Calculated band gaps of crystals of two elements

This table collects 13 crystals of two elements together with their band gaps. The values come from calculations with PBEsol, run in FLEUR. A different method, rev-vdW-DF2, was used earlier to relax the crystal structures. The mean atomic mass is worked out from the formula, not from the calculations.

```
crystal            band gap (eV)  mean atomic mass (u)
GeC (P-6m2)                  1.4                  42.3
BP (P-6m2)                   0.6                  20.9
GeI2 (CdI2 type)             1.8                 108.8
SiC (P-6m2)                  1.6                  20.0
CrTe2 (P-3m1)                0.0                 102.4
BP (Fmm2)                    0.0                  20.9
WSe2 (R3m)                   1.0                 113.9
SnSe (Cmcm)                  0.2                  98.8
Ga4P (P-43m)                 0.0                  62.0
Ga4C (P-43m)                 0.0                  58.2
Sb2S3 (Pnma)                 1.2                  67.9
TaSe2 (CdI2 type)            0.0                 113.0
MoSe2 (R3m)                  0.8                  84.6
```

The mean atomic mass is almost equal for WSe2 (113.9 u) and TaSe2 (113.0 u). Their band gap, however, differs clearly, with 1.0 eV for WSe2 and 0.0 eV for TaSe2. For this set of crystals, there is no clear link between the mean atomic mass and the band gap. We can split the table into two groups: 3 crystals that contain phosphorus, with a mean band gap of 0.2 eV, and the rest, with a mean of 0.8 eV.